**Maximum atomic spin moment and mean nearest-neighbour distance of films with (001) faces**

For 10 films with (001) faces we have calculated the maximum atomic spin moment and mean nearest-neighbour distance with PBEsol, using VASP, and the results are collected in the following table.

| crystal | crystal structure | film | max. spin moment of an atom (μB) | mean nearest-neighbour distance (Å) |
|---|---|---|---|---|
| TiAl2Ru2(001) | – | 14 Å, Ti at the surface | 0.207 | 2.5353 |
| CoPt(001) | P2/m | 19.4 Å | 1.925 | 2.5494 |
| AlNiRu(001) | Cmcm | 3.8 Å | 0.746 | 2.4669 |
| Fe2As(001) | P4/nmm | 5.8 Å | 2.416 | 2.4536 |
| Mn3Co2O5(001) | – | 11 Å, Co at the surface | 3.957 | 2.0161 |
| Sr3Co2O5(001) | – | 13 Å, Co at the surface | 2.467 | 2.2078 |
| Fe2CoO3(001) | I4/mmm | 12.6 Å | 3.639 | 2.0714 |
| MnFe2Se3(001) | – | 8 Å, Fe at the surface | 3.776 | 2.5046 |
| FeCo4(001) | C2/m | 10.5 Å | 2.434 | 2.3812 |
| HoN(001) | rock salt | 4.8 Å | 3.805 | 2.2447 |

Crystals with a larger mean nearest-neighbour distance tend to have a smaller maximum atomic spin moment, though the rule is not without exceptions. Compare MnFe2Se3(001) with FeCo4(001). The mean nearest-neighbour distance is 2.5046 Å for MnFe2Se3(001) and 2.3812 Å for FeCo4(001), so that of MnFe2Se3(001) is larger. Even so, the maximum atomic spin moment of MnFe2Se3(001), 3.776 μB, is larger than that of FeCo4(001), 2.434 μB. Compare TiAl2Ru2(001) and CoPt(001), whose mean nearest-neighbour distance values, 2.5353 Å and 2.5494 Å, nearly coincide. The maximum atomic spin moment is 0.207 μB for TiAl2Ru2(001) and 1.925 μB for CoPt(001), a clear difference. The largest mean nearest-neighbour distance in the table belongs to CoPt(001) (2.5494 Å), the smallest to Mn3Co2O5(001) (2.0161 Å).